## Lattice parameter c, band gap and volume per atom of crystals of space group P31m that contain oxygen: calculated values

This table gathers lattice parameter c, band gap and volume per atom for 7 crystals of space group P31m that contain oxygen. All of them came from PBEsol calculations run in Quantum ESPRESSO.

| crystal | c (Å) | band gap (eV) | volume per atom (Å³) |
|---|---|---|---|
| MgZn5O6 | 5.2017 | 1.1 | 11.8 |
| MgZn2O3 | 5.1704 | 1.5 | 11.8 |
| Mg5ZnO6 | 5.0878 | 2.9 | 11.9 |
| Cd5CuO6 | 5.5790 | 0.0 | 15.2 |
| MgCd5O6 | 5.5979 | 0.2 | 15.3 |
| Cd5SnO6 | 5.7709 | 0.0 | 16.3 |
| Na6S5O | 5.2162 | 0.9 | 20.8 |

The lattice parameter c and the band gap tended to move in opposite directions in this table. The tendency did not hold for MgCd5O6 and Cd5CuO6. Although MgCd5O6 had the larger lattice parameter c, 5.5979 Å against 5.5790 Å, its band gap was larger (0.2 eV against 0.0 eV). Averaged over the 3 crystals that contain zinc, the band gap came to 1.8 eV. For the others it was 0.3 eV.